For this numerical experiment the effective hole mass and band gap of 9 crystals that contain barium were calculated with revTPSS, using VASP 6.6.1, and the results are collected in the following table. The geometries entering the calculations had been obtained earlier by relaxation with r2SCAN. The mean atomic mass listed for each crystal follows from its formula alone and does not come from the calculations.

| crystal | structure | hole mass (mₑ) | mean atomic mass (u) | band gap (eV) |
|---|---|---|---|---|
| Ba3Nb2PbO9 | P6_3/mmc | 0.90 | 63.27 | 2.7 |
| BaTiO3 | cubic perovskite | 1.14 | 46.64 | 1.9 |
| Ba3HfTi2O9 | P-3m1 | 1.17 | 55.35 | 2.3 |
| Ba3Hf2TiO9 | P-3m1 | 1.18 | 64.06 | 2.7 |
| Ba2TiPbO6 | P4/mmm | 1.23 | 62.57 | 0.9 |
| Ba2ScNbO6 | P4/mmm | 1.58 | 50.85 | 0.5 |
| BaCa3Pd2O6 | C2 | 1.74 | 47.20 | 0.6 |
| Ba3CaNb2O9 | P6_3/mmc | 2.94 | 52.12 | 3.3 |
| BaCaScNbO6 | R3 | 3.21 | 41.13 | 3.3 |

Sorting the crystals by effective hole mass does not bring their band gap into any recognizable order.